**Computed minimum direct gaps for a set of crystals that contain sulfur**

Table 1 gives calculated values of minimum direct gaps for 6 crystals that contain sulfur. The calculations used PBEsol+SOC and were run in VASP. The atomic positions and cell shapes had been optimised with PBE in advance. The mean atomic mass is included for reference. It is obtained from the formula rather than computed.

| crystal | structure | minimum direct gap (eV) | mean atomic mass (u) |
|---|---|---|---|
| SiS2 | I-42d | 3.2 | 31 |
| GeS2 | I-42d | 2.5 | 46 |
| Mg2SeS | P3m1 | 2.5 | 40 |
| SnS2 | I-42d | 1.8 | 61 |
| Zn2SeS | P3m1 | 1.2 | 60 |
| Cd2SeS | P3m1 | 0.5 | 84 |

In most cases, a larger minimum direct gap goes with a lower mean atomic mass. SnS2 runs against this tendency when compared with Zn2SeS. Its minimum direct gap is larger, with 1.8 eV as opposed to 1.2 eV. Its mean atomic mass, however, is higher, with 61 u as opposed to 60 u. Moving one element down its group gives the series SiS2 3.2 eV, GeS2 2.5 eV, SnS2 1.8 eV. The minimum direct gap goes down with each step.